Computed values of maximum atomic spin moments for crystals that contain copper

The maximum atomic spin moments of 8 crystals that contain copper were calculated with LDA by means of SIESTA 5.4.2. The values are reported in the table below. The crystal structures had been relaxed beforehand with r2SCAN. No calculation enters the mean atomic mass, which is fixed by the formula of each crystal.

| crystal | structure | max. spin moment of an atom (μB) | mean atomic mass (u) |
|---|---|---|---|
| CoCu8 | I4/mmm | 1.07 | 63.03 |
| NiCu3O4 | Fmmm | 0.00 | 39.17 |
| HfAl2Cu2SnO8 | Imm2 | 0.13 | 43.30 |
| Na2CuF4 | P2_1/c | 0.66 | 26.50 |
| CoNi3Cu8Ag4 | P3m1 | 1.59 | 73.43 |
| CoNiCu4Ag2 | Pm | 1.57 | 73.44 |
| Ti3Cu4 | I4/mmm | 0.27 | 56.83 |
| ZnGa2In2CuO8 | Pm | 0.58 | 44.71 |

Crystals with a larger maximum atomic spin moment tend to have a higher mean atomic mass as well. An exception is provided by Na2CuF4 and HfAl2Cu2SnO8. The maximum atomic spin moment is larger for Na2CuF4, at 0.66 μB compared with 0.13 μB, yet the mean atomic mass of Na2CuF4 is lower, at 26.50 u compared with 43.30 u.